The effective electron mass, minimum direct gap, volume per atom and effective hole mass of crystals that contain tin

The table below listed the effective electron mass, minimum direct gap, volume per atom and effective hole mass of 8 crystals that contain tin, all calculated with r2SCAN+D3(BJ) in GPAW.

```
crystal     structure  electron mass (mₑ)  minimum direct gap (eV)  volume per atom (Å³)  hole mass (mₑ)
SnPbI6             R3                 0.9                     1.03                42.284            1.05
Sn4TeSe4S3       P3m1                 0.4                     1.04                25.930            0.65
SiSnSe3S         P3m1                 0.4                     1.34                23.000            0.53
SnSeS          P6_3mc                 0.4                     1.38                24.428            0.76
Sn2SeS3          P3m1                 0.4                     1.49                23.678            0.52
ZrSnSe2S2        P3m1                 0.5                     1.58                24.204            0.35
HfSnS4          P-3m1                 0.5                     2.05                22.598            0.89
HfSnS4           P3m1                 0.6                     2.13                22.758            0.92
```

The table showed a tendency for the minimum direct gap to be smaller in crystals whose volume per atom was larger. For ZrSnSe2S2 compared with SiSnSe3S, the tendency was reversed. The volume per atom was 24.204 Å³ against 23.000 Å³, while the minimum direct gap was 1.58 eV against 1.34 eV, so ZrSnSe2S2 had the larger volume per atom and still the larger minimum direct gap. The volume per atom was largest for SnPbI6 and smallest for HfSnS4 (P-3m1), with values of 42.284 Å³ and 22.598 Å³.